### Calculated mean nearest-neighbour distance, lattice parameter c and band gap for crystals of space group R-3c that contain oxygen

Here are mean nearest-neighbour distance, lattice parameter c and band gap for 6 crystals of space group R-3c that contain oxygen. None of these are measured. They were calculated with vdW-DF-C09 in SIESTA 5.4.2.

```
crystal  mean nearest-neighbour distance (Å)   c (Å)  band gap (eV)
Al2O3                                  1.870  13.030           5.86
LiNbO3                                 1.980  13.613           2.43
AlBO3                                  1.499  13.689           5.77
TaCuO3                                 2.000  14.052           0.79
NbCuO3                                 1.980  14.149           0.35
CaCO3                                  1.513  16.782           4.96
```

The largest band gap in the table belongs to Al2O3. The smallest belongs to NbCuO3. Band gap and mean nearest-neighbour distance tend to move in opposite directions. Where the band gap is larger, the mean nearest-neighbour distance is usually smaller. The tendency does not hold for Al2O3 and AlBO3. The band gap is 5.86 eV for Al2O3 and 5.77 eV for AlBO3. The mean nearest-neighbour distance is 1.870 Å for Al2O3 and 1.499 Å for AlBO3, so larger for Al2O3.